The following table summarizes the change in volume per atom and distance to the site's neighbours of 12 lead-doped crystals, as calculated with SevenNet 0.13.0 at the SevenNet-0 level.

```json
[
  {"crystal": "Li3AlGa2O6", "crystal structure": "C2/m", "defect": "Pb-doped, cell of 48 atoms", "change in volume (%)": 7.39, "mean distance to neighbours (Å)": 2.430},
  {"crystal": "GaInCu2O4", "crystal structure": "P-3m1", "defect": "Pb-doped, cell of 32 atoms", "change in volume (%)": 6.07, "mean distance to neighbours (Å)": 2.375},
  {"crystal": "Cu8AgN3", "crystal structure": "Cmmm", "defect": "Pb-doped, cell of 24 atoms", "change in volume (%)": 4.31, "mean distance to neighbours (Å)": 2.531},
  {"crystal": "AlGaIn2N4", "crystal structure": "Pm", "defect": "Pb-doped, cell of 32 atoms", "change in volume (%)": 3.21, "mean distance to neighbours (Å)": 2.250},
  {"crystal": "KAlTeSe", "crystal structure": "Fmmm", "defect": "Pb-doped, cell of 32 atoms", "change in volume (%)": 2.80, "mean distance to neighbours (Å)": 2.962},
  {"crystal": "ScAlInN3", "crystal structure": "P-3m1", "defect": "Pb-doped, cell of 48 atoms", "change in volume (%)": 1.73, "mean distance to neighbours (Å)": 2.403},
  {"crystal": "InAs", "crystal structure": "zinc blende", "defect": "Pb-doped, cell of 32 atoms", "change in volume (%)": 1.47, "mean distance to neighbours (Å)": 2.833},
  {"crystal": "CdGeP2", "crystal structure": "I-42d", "defect": "Pb-doped, cell of 40 atoms", "change in volume (%)": 1.46, "mean distance to neighbours (Å)": 2.766},
  {"crystal": "GeSn4Te5", "crystal structure": "I4", "defect": "Pb-doped, cell of 40 atoms", "change in volume (%)": 0.97, "mean distance to neighbours (Å)": 3.222},
  {"crystal": "GeSn", "crystal structure": "wurtzite", "defect": "Pb-doped, cell of 36 atoms", "change in volume (%)": 0.71, "mean distance to neighbours (Å)": 2.806},
  {"crystal": "InCuSeS", "crystal structure": "P3m1", "defect": "Pb-doped, cell of 36 atoms", "change in volume (%)": 0.61, "mean distance to neighbours (Å)": 2.904},
  {"crystal": "SnSe", "crystal structure": "rock salt", "defect": "Pb-doped, cell of 32 atoms", "change in volume (%)": 0.54, "mean distance to neighbours (Å)": 3.057}
]
```

A tendency for the distance to the site's neighbours to be smaller in crystals whose change in volume per atom is larger can be seen in the table. A deviation is observed for Pb-doped Li3AlGa2O6 compared with Pb-doped AlGaIn2N4. Its change in volume per atom is larger (7.39 % against 3.21 %), but its distance to the site's neighbours (2.430 Å) is larger than that of Pb-doped AlGaIn2N4 (2.250 Å). A mean distance to the site's neighbours of 2.352 Å is obtained for the 3 crystals that contain gallium, and one of 2.832 Å for the remaining crystals.